Crystals that contain silicon: calculated mean nearest-neighbour distance, effective electron mass and formation energy

We calculated mean nearest-neighbour distance, effective electron mass and formation energy for 7 crystals that contain silicon. The method was r2SCAN+rVV10, and the program was the unnamed code. The formula of each crystal fixes its mean atomic mass. The calculations play no part in it.

```
crystal      structure  mean nearest-neighbour distance (Å)  electron mass (mₑ)  formation energy (eV/atom)  mean atomic mass (u)
ZnSiPbSe4          I-4                                 2.41                0.57                      -0.495                    88
Cr2SiGeS6           R3                                 2.24                1.44                      -0.828                    40
SiGe3Sn4O16       Immm                                 1.89                0.24                      -1.985                    41
Zn2SiSnO6           R3                                 1.87                0.28                      -2.079                    37
HfSi2GeO8         Pmm2                                 1.79                0.43                      -2.522                    36
SnSiO3            P2/c                                 1.73                0.36                      -2.336                    39
TiSi3Sn2O12         P2                                 1.68                0.78                      -2.547                    31
```

On the whole, the mean nearest-neighbour distance follows the formation energy upward. The tendency does not hold for SnSiO3 and HfSi2GeO8. SnSiO3 has a higher formation energy (-2.336 eV/atom vs. -2.522 eV/atom). Its mean nearest-neighbour distance is nonetheless smaller (1.73 Å vs. 1.79 Å). The mean nearest-neighbour distance ranges from 1.68 Å for TiSi3Sn2O12 to 2.41 Å for ZnSiPbSe4.

Some of these crystals exist only on paper. Calculations like these cannot show which of them can be made.